## Screening of crystals of space group Amm2 that contain oxygen: maximum atomic spin moments

The table below lists the maximum atomic spin moments of 14 crystals of space group Amm2 that contain oxygen, calculated with r2SCAN in VASP. The geometries were taken from an earlier relaxation with PBE+U. It should be added that the mean atomic mass follows from the formula alone and is not an outcome of the calculations.

| crystal | max. spin moment of an atom (μB) | mean atomic mass (u) |
|---|---|---|
| BaV6O16 | 0.00 | 30 |
| Li2VAg2O4 | 0.00 | 38 |
| KV6O15F | 0.03 | 26 |
| SrLa3Ni2O8 | 1.47 | 54 |
| Ca3LaCr2O8 | 2.56 | 35 |
| Ba5Cr4MoO15 | 2.60 | 49 |
| Sr3LaCr2O8 | 2.68 | 45 |
| V8Cr2O15F5 | 2.87 | 28 |
| V4Mn2O9F3 | 3.87 | 29 |
| Sr6V3FeO14 | 4.06 | 40 |
| V9FeO15F5 | 4.09 | 28 |
| V3FeO6F2 | 4.12 | 29 |
| V5MnO9F3 | 4.35 | 28 |
| Mn4NiO5 | 4.50 | 36 |

With maximum atomic spin moment values of 2.56 μB and 2.60 μB, Ca3LaCr2O8 and Ba5Cr4MoO15 are almost indistinguishable in this respect, whereas their mean atomic mass values, 35 u and 49 u, are clearly distinct. Within this set, the maximum atomic spin moment offers no reliable guide to the mean atomic mass.